Below, the table shows the band gap, maximum zone-centre phonon frequency without LO shift and volume per atom of 17 crystals of two elements, as we calculate them with rVV10 in the unnamed code.

```
crystal              band gap (eV)  max. phonon at Γ, no LO shift (cm⁻¹)  volume per atom (Å³)
SiS2 (CdI2 type)              1.31                                 542.0                18.658
Sb2S3 (Pnma)                  1.22                                 312.8                25.480
WS2 (R3m)                     0.97                                 412.1                18.570
CoCl2 (CdI2 type)             0.50                                 248.7                20.686
GaSe (P6_3/mmc)               0.37                                 288.0                25.747
MnCl3 (P3_212)                0.26                                 357.3                23.154
SnTe (Pnma)                   0.25                                 132.5                34.097
PbSe (P4/nmm)                 0.16                                 101.1                29.698
WSe2 (Pmn2_1)                 0.00                                 281.3                21.950
SiTe2 (Ibam)                  0.00                                 379.8                34.575
ZrN (rock salt)               0.00                                 465.5                12.392
Si7C9 (Pmm2)                  0.00                                1255.6                13.937
TaS2 (P6_3/mmc)               0.00                                 384.6                20.151
In2Te3 (R-3m)                 0.00                                 132.7                32.199
AuO2 (Fd-3m)                  0.00                                 446.8                16.867
MgZn2 (cubic Laves)           0.00                                 264.2                16.885
TiS2 (R3m)                    0.00                                 363.9                19.610
```

As a rule, the table shows a lower maximum zone-centre phonon frequency without LO shift for crystals whose volume per atom is larger. SiTe2 does not follow this trend. Its volume per atom is larger than that of CoCl2 (34.575 Å³ against 20.686 Å³), but its maximum zone-centre phonon frequency without LO shift is higher (379.8 cm⁻¹ against 248.7 cm⁻¹). The same happens with MnCl3 and MgZn2. MnCl3 has the larger volume per atom, at 23.154 Å³ compared with 16.885 Å³ for MgZn2, but its maximum zone-centre phonon frequency without LO shift is higher, at 357.3 cm⁻¹ against 264.2 cm⁻¹.